### Calculated distance to the site's neighbours, maximum gap near the Fermi level and change in volume per atom of bismuth-doped crystals

Here are the distance to the site's neighbours, maximum gap near the Fermi level and change in volume per atom of 17 bismuth-doped crystals, as obtained from PBEsol calculations with the unnamed code.

\begin{tabular}{lrrrrr}
\hline
crystal & crystal structure & defect & mean distance to neighbours (Å) & max. gap near the Fermi level (eV) & change in volume (\%) \\
\hline
Ag3AsS4 & Pmn2\_1 & Bi-doped, cell of 32 atoms & 2.514 & 0.905 & 2.61 \\
Ge3TeSeS & P3m1 & Bi-doped, cell of 24 atoms & 2.770 & 0.250 & 2.55 \\
ZnO & wurtzite & Bi-doped, cell of 48 atoms & 2.231 & 1.236 & 2.85 \\
TlAgTe & Pnma & Bi-doped, cell of 24 atoms & 2.879 & 0.238 & 0.04 \\
MgZnO2 & R-3m & Bi-doped, cell of 32 atoms & 2.333 & 1.476 & 6.49 \\
Ca2Nb2O7 & Fd-3m & Bi-doped, cell of 44 atoms & 2.275 & 1.760 & 0.54 \\
MgSiO3 & C2/c & Bi-doped, cell of 40 atoms & 2.095 & 3.057 & 4.76 \\
Sr2HfTiO6 & I4/m & Bi-doped, cell of 40 atoms & 2.172 & 1.068 & 1.74 \\
ZrO2 & P2\_1/c & Bi-doped, cell of 48 atoms & 2.264 & 2.474 & 1.33 \\
MgZnCd2Te4 & Amm2 & Bi-doped, cell of 32 atoms & 2.797 & 0.614 & 0.45 \\
Mg2Cd3Te3Se2 & Cm & Bi-doped, cell of 30 atoms & 2.832 & 0.510 & 0.25 \\
Mg2ZnCdO4 & Pmm2 & Bi-doped, cell of 32 atoms & 2.388 & 1.545 & 5.60 \\
Ge2SnO6 & C2/c & Bi-doped, cell of 36 atoms & 2.246 & 1.691 & 1.63 \\
GeO2 & Pbcn & Bi-doped, cell of 24 atoms & 2.156 & 0.928 & 7.37 \\
ZnS & zinc blende & Bi-doped, cell of 32 atoms & 2.591 & 1.167 & 3.03 \\
MnHg2S3 & I-4m2 & Bi-doped, cell of 24 atoms & 2.706 & 0.243 & 2.43 \\
TaCu3Te4 & P-43m & Bi-doped, cell of 32 atoms & 2.692 & 0.797 & -0.11 \\
\hline
\end{tabular}

The distance to the site's neighbours and the maximum gap near the Fermi level tend to move in opposite directions in this table. Bi-doped Ca2Nb2O7 and Bi-doped GeO2 go against this: the distance to the site's neighbours of Bi-doped Ca2Nb2O7 is larger (2.275 Å against 2.156 Å), yet its maximum gap near the Fermi level is larger (1.760 eV against 0.928 eV). The 9 crystals that contain oxygen have a mean maximum gap near the Fermi level of 1.693 eV, against 0.591 eV for the rest. Bi-doped MgSiO3 has the largest maximum gap near the Fermi level in the table at 3.057 eV, and Bi-doped TlAgTe the smallest maximum gap near the Fermi level at 0.238 eV.